### Electron affinity, band gap and ionisation energy for a set of sheets that contain selenium

Here are 8 sheets that contain selenium with their electron affinity, band gap and ionisation energy. None of these numbers were measured. They come from HSE03 calculations run in VASP. The structures themselves were not relaxed here. That was done before, with r2SCAN.

| crystal | electron affinity (eV) | band gap (eV) | ionisation energy (eV) |
|---|---|---|---|
| Sn3Se2S4 | 5.08 | 1.88 | 6.964 |
| SnSeS | 5.07 | 1.54 | 6.619 |
| PtSnSe2S2 | 4.62 | 1.91 | 6.529 |
| ZrSn2Se5S | 5.51 | 0.92 | 6.435 |
| ZrSeS | 5.01 | 1.38 | 6.392 |
| ZrSn2Se6 | 5.52 | 0.85 | 6.370 |
| GeSeS | 5.58 | 0.59 | 6.176 |
| Hf2Se3S | 4.88 | 1.24 | 6.120 |

Crystals with a larger band gap mostly have a smaller electron affinity. The rule is not strict, though. The tendency does not hold for Sn3Se2S4 and Hf2Se3S. With 1.88 eV against 1.24 eV, Sn3Se2S4 has the larger band gap, but with 5.08 eV against 4.88 eV, its electron affinity is larger. Group the crystals by whether they contain zirconium. The 3 that do have a mean electron affinity of 5.35 eV. The others have 5.05 eV. At the top for electron affinity stands GeSeS, with 5.58 eV. At the bottom stands PtSnSe2S2, with 4.62 eV.